**Results for crystals of space group P4/mmm: Debye temperature and Poisson's ratio**

For 10 crystals of space group P4/mmm, the Debye temperature and Poisson's ratio were computed at the PET-OMAD-S level in UPET and are listed here. The calculations did not establish that every crystal here can be made. Several are so far only on paper.

```
crystal      elastic Debye temperature (K)  Poisson's ratio
LaPd2Pb                                140           0.4209
NbMo                                   333           0.3598
ZnPtTeSe                               226           0.3531
CsPbBrCl2                              129           0.3507
CsRbI2                                  96           0.3106
MgCdO2                                 500           0.2968
SrCa                                   167           0.2775
ZrTiTaAl5                              441           0.2488
Cs4SnPbCl12                            133           0.2413
KNaH2                                  374           0.1839
```

In this table, the Debye temperature and the Poisson's ratio showed no clear relation to each other. Of the crystals in the table, LaPd2Pb had the highest Poisson's ratio (0.4209) and KNaH2 the lowest Poisson's ratio (0.1839).